# Calculated birefringence and transverse speed of sound of crystals that contain oxygen

The table lists the birefringence and transverse speed of sound of 6 crystals that contain oxygen. All values were calculated with PBEsol in VASP.

\begin{tabular}{lrrr}
\hline
crystal & structure & birefringence, extraordinary less ordinary index & transverse speed of sound (km/s) \\
\hline
Mg6WTeO12 & R-3 & -0.05 & 3.734 \\
Cd2SiGeO6 & R3 & 0.06 & 3.079 \\
Rb3TaO8 & I-42m & 0.01 & 1.761 \\
Ga2O3 & R-3c & -0.03 & 3.853 \\
HfGeO3 & cubic perovskite & 0.00 & 3.275 \\
KTcO4 & I4\_1/a & 0.05 & 1.885 \\
\hline
\end{tabular}

The transverse speed of sound mostly runs against the birefringence. A higher birefringence usually comes with a lower transverse speed of sound. Not every crystal fits. Cd2SiGeO6 has the higher birefringence (0.06, against 0.01 for Rb3TaO8) but the higher transverse speed of sound (3.079 km/s, against 1.761 km/s).